This entry gives the calculated density, minimum optical phonon frequency and mean nearest-neighbour distance for 11 crystals of two elements, obtained with vdW-DF3-opt1 in Quantum ESPRESSO 7.5.

| crystal | structure | density (g/cm³) | min. optical phonon at Γ (cm⁻¹) | mean nearest-neighbour distance (Å) |
|---|---|---|---|---|
| SiO2 | Pa-3 | 4.5 | 324.4 | 1.8259 |
| CaF2 | fluorite | 3.3 | 261.7 | 2.3451 |
| Pd2Si | antifluorite | 8.7 | 187.2 | 2.4628 |
| Ti3Sn | Cu3Au type | 6.2 | 160.5 | 2.9103 |
| MgC2 | C2/m | 2.2 | 154.5 | 1.5751 |
| HfSe2 | CdI2 type | 7.6 | 94.5 | 2.6590 |
| CaC2 | C2/m | 2.3 | 94.3 | 1.6859 |
| SrC2 | C2/m | 3.3 | 61.9 | 1.7514 |
| SiTe2 | Ibam | 4.8 | 48.3 | 2.5494 |
| BaC2 | C2/m | 3.9 | 39.9 | 1.8172 |
| WO3 | P4/nmm | 6.9 | -158.7 | 1.8375 |

The table places SiO2 at the top in minimum optical phonon frequency with 324.4 cm⁻¹ and WO3 at the bottom with -158.7 cm⁻¹. No clear pattern connects the minimum optical phonon frequencies in this table with the mean nearest-neighbour distances. HfSe2 and CaC2 have nearly the same minimum optical phonon frequency (94.5 cm⁻¹ and 94.3 cm⁻¹) but clearly different mean nearest-neighbour distances (2.6590 Å and 1.6859 Å). The minimum optical phonon frequency drops steadily along MgC2 154.5 cm⁻¹, CaC2 94.3 cm⁻¹, SrC2 61.9 cm⁻¹, BaC2 39.9 cm⁻¹, where a single element descends its group.

A negative value in the phonon table marks an imaginary frequency, and an imaginary frequency shows that the structure is not stable in this form.